The table below lists minimum optical phonon frequency, shear modulus and transverse speed of sound for 13 crystals of three elements. All values were calculated with PET-OMat-S in UPET.

| crystal | structure | min. optical phonon at Γ (cm⁻¹) | shear modulus (GPa) | transverse speed of sound (km/s) |
|---|---|---|---|---|
| Ti2MnIr | P4/mmm | 162.4 | 98 | 3.11 |
| VInC2 | R3m | 120.3 | 41 | 2.71 |
| Al3GaS6 | R3 | 107.1 | 44 | 3.71 |
| TiCoSn | P6_3/mmc | 94.1 | 40 | 2.24 |
| Fe9CoPt2 | P4/mmm | 90.9 | 61 | 2.42 |
| FeNiB | Ima2 | 88.1 | 95 | 3.50 |
| TiVSi2 | Immm | 81.3 | 39 | 2.91 |
| Mg5SeS4 | Cm | 70.4 | 18 | 2.82 |
| Al3SbAs2 | I-4m2 | 69.7 | 34 | 3.00 |
| TiNbS4 | Cmmm | 57.6 | 27 | 2.69 |
| Ga7As5P2 | R3m | 34.6 | 40 | 2.91 |
| Co5Ag6Au | P3m1 | 17.1 | 33 | 1.78 |
| CaCu4Sb12 | Im-3 | -52.0 | 15 | 1.48 |

In this set, the minimum optical phonon frequency spans -52.0 cm⁻¹ (CaCu4Sb12) to 162.4 cm⁻¹ (Ti2MnIr). As a general tendency, the minimum optical phonon frequency is higher in crystals whose shear modulus is higher. FeNiB and VInC2 go against this trend: FeNiB has the higher shear modulus of the two (95 GPa against 41 GPa), yet its minimum optical phonon frequency is lower (88.1 cm⁻¹ against 120.3 cm⁻¹). Following common practice, imaginary phonon frequencies appear as negative numbers in the table. Their presence means the structure, as given, is not stable.